### A survey of densities of states near the Fermi level in crystals of three elements

For 8 crystals of three elements, the densities of states near the Fermi level were calculated with PBE, using CP2K 2026.2. The results are collected in the table that follows. All structures entered the calculations already relaxed, the relaxation having been done with r2SCAN+D3(BJ). No calculation was needed for the mean atomic mass, which is fixed by the composition of each crystal.

\begin{tabular}{lrrr}
\hline
crystal & structure & DOS within 0.2 eV of the Fermi level (states/eV per atom) & mean atomic mass (u) \\
\hline
Sn2CS2 & I4/mmm & 0.27 & 62.7 \\
ZrTaS4 & P2/m & 0.36 & 66.7 \\
TaSnS4 & P2/m & 0.41 & 71.3 \\
TaPtS4 & P2/m & 0.56 & 84.0 \\
ZrTaSe4 & P2/m & 0.38 & 98.0 \\
ReSeS & P-3m1 & 0.74 & 99.1 \\
NbPtSe4 & P2/m & 0.56 & 100.6 \\
TaSnSe4 & P2/m & 0.41 & 102.6 \\
\hline
\end{tabular}

A higher density of states near the Fermi level usually goes along with a higher mean atomic mass, although the pattern is not strict. The trend fails for TaPtS4 against TaSnSe4: TaPtS4 leads in density of states near the Fermi level (0.56 states/eV per atom against 0.41 states/eV per atom), but its mean atomic mass is lower (84.0 u against 102.6 u). Separating out the 3 crystals that contain tin gives an average density of states near the Fermi level of 0.36 states/eV per atom for this group and 0.52 states/eV per atom for all others.